**Computed density and mean nearest-neighbour distance for crystals of space group I-42m that contain tin**

We calculated the density and mean nearest-neighbour distance of 7 crystals of space group I-42m that contain tin with PET-OMAD-S, running the calculations in UPET. The table gathers the results. Unlike the other values, the mean atomic mass is simply worked out from the formula of each crystal.

| crystal | density (g/cm³) | mean atomic mass (u) | mean nearest-neighbour distance (Å) |
|---|---|---|---|
| Si3Ge4Sn | 4.49 | 61.7 | 2.425 |
| Cu2HgSnSe4 | 6.56 | 95.3 | 2.448 |
| SiGe5Sn2 | 5.19 | 78.6 | 2.485 |
| Si5Sn3 | 5.25 | 62.1 | 2.593 |
| CdCu2SnTe4 | 6.09 | 108.6 | 2.622 |
| HfSn3Se8 | 6.50 | 97.2 | 2.631 |
| Ga4Sn3Pb | 7.52 | 105.3 | 2.830 |

Start by finding the ends of the range. Ga4Sn3Pb has the largest mean nearest-neighbour distance in the table, 2.830 Å, and Si3Ge4Sn has the smallest mean nearest-neighbour distance, 2.425 Å. A crystal with a larger mean nearest-neighbour distance will, more often than not, also have a higher mean atomic mass. Not every pair follows this rule. Si5Sn3 has a larger mean nearest-neighbour distance than Cu2HgSnSe4 (2.593 Å against 2.448 Å), yet its mean atomic mass is lower: 62.1 u against 95.3 u.